**Computed density of states near the Fermi level and change in volume per atom for point defects in crystals that contain germanium**

For 14 point defects in crystals that contain germanium, the density of states near the Fermi level and change in volume per atom were calculated with PBEsol using the unnamed plane-wave code, and the results are collected below.

```
crystal     crystal structure                                             defect  DOS within 0.4 eV of the Fermi level (states/eV per atom)  change in volume (%)
Mn2Ge                P6_3/mmc                                             25% As                                                      0.967                 -0.95
Ti4Co7Ge6               Im-3m                                           8.33% Sb                                                      0.813                  1.68
Hf5Ge3               P6_3/mcm                         Ta-doped, cell of 32 atoms                                                      0.530                 -0.63
Hf4Co7Ge6               Im-3m                         Zr-doped, cell of 34 atoms                                                      0.520                  0.18
GeSn                     C2/m  5.56% Si, +4.5% biaxial strain in the (010) plane                                                      0.462                 -0.79
Ti4Si5Ge3                  C2                         Sb-doped, cell of 36 atoms                                                      0.345                  1.42
ThGeSe                 I4/mmm                                             25% Cl                                                      0.311                 -0.84
Si2Ge2SnC                  Cm                                           16.7% Bi                                                      0.218                  0.95
Si5Ge4C                   R3m                          V-doped, cell of 30 atoms                                                      0.191                  0.19
Si7Ge2SnC6                 Pm                                           7.14% Fe                                                      0.168                 -1.05
Si2Ge9C                  P3m1                          P-doped, cell of 36 atoms                                                      0.168                 -0.07
Ge7Pb                    Pmm2                         Sb-doped, cell of 32 atoms                                                      0.152                  2.15
Cu2GeS3                  Imm2                         Si-doped, cell of 30 atoms                                                      0.141                 -0.91
Ge3Sn2                     Cm                                           5.56% Sb                                                      0.131                  2.19
```

Si7Ge2SnC6 with 7.14% Fe sits at the bottom of the change in volume per atom range with -1.05 %, and Ge3Sn2 with 5.56% Sb at the top with 2.19 %. Within these crystals, the density of states near the Fermi level gives little guide to the change in volume per atom.